### Computed volume per atom and minimum direct gap for crystals of three elements

Listed below are the volume per atom and minimum direct gap of 13 crystals of three elements, as calculated in VASP with PBE+D3(BJ).

| crystal | volume per atom (Å³) | minimum direct gap (eV) |
|---|---|---|
| Be3CdO4 (I-42m) | 8.79 | 3.11 |
| GaAlN2 (Pmn2_1) | 10.96 | 2.90 |
| GePN3 (Amm2) | 11.86 | 1.16 |
| Sb2CO5 (Imm2) | 13.04 | 1.26 |
| MgSn2O3 (Cmc2_1) | 16.92 | 1.71 |
| TiPb9O11 (P4) | 18.44 | 1.90 |
| ZrBrN (R-3m) | 18.56 | 2.04 |
| Ga4N3Cl3 (Cm) | 19.34 | 2.14 |
| W4TeSe7 (Pm) | 20.45 | 1.00 |
| GaAlAs2 (P3m1) | 22.84 | 0.77 |
| ZrAsBr (P3m1) | 25.40 | 1.60 |
| NbBr2Cl2 (Cm) | 26.74 | 0.91 |
| ScAuI4 (C2/m) | 34.80 | 0.37 |

As a general tendency, rather than a rule, the crystals with a larger minimum direct gap are those with a smaller volume per atom. Ga4N3Cl3 departs from this tendency: its minimum direct gap is larger than that of GePN3 (2.14 eV against 1.16 eV), yet its volume per atom is larger (19.34 Å³ against 11.86 Å³).